## Formation energy and maximum atomic spin moment of crystals that contain cobalt

Here you find calculated formation energy and maximum atomic spin moment for 7 crystals that contain cobalt. The method is PBE, and the program is VASP. Note the difference: the mean atomic mass is not computed. It is fixed by the formula.

<table>
<tr><th>crystal</th><th>structure</th><th>mean atomic mass (u)</th><th>formation energy (eV/atom)</th><th>max. spin moment of an atom (μB)</th></tr>
<tr><td>Co7Ni6W13</td><td>R-3m</td><td>121.33</td><td>−0.021</td><td>0.9</td></tr>
<tr><td>VCo4Ge2</td><td>P4_2/mnm</td><td>61.70</td><td>−0.049</td><td>1.6</td></tr>
<tr><td>Li2Co12As7</td><td>P-6</td><td>59.31</td><td>−0.296</td><td>0.4</td></tr>
<tr><td>AlCoRh2</td><td>P-3m1</td><td>72.93</td><td>−0.304</td><td>1.9</td></tr>
<tr><td>Lu2AlCo2</td><td>Fdd2</td><td>98.96</td><td>−0.398</td><td>0.0</td></tr>
<tr><td>La2Co3Si2</td><td>P2_1/c</td><td>72.97</td><td>−0.516</td><td>0.3</td></tr>
<tr><td>Lu4Co7Ge6</td><td>Im-3m</td><td>91.07</td><td>−0.586</td><td>0.0</td></tr>
</table>

Crystals with a higher formation energy tend to have a larger maximum atomic spin moment as well. Not all crystals follow it. Co7Ni6W13 has a higher formation energy than AlCoRh2, −0.021 eV/atom versus −0.304 eV/atom. Its maximum atomic spin moment, however, is smaller: 0.9 μB versus 1.9 μB.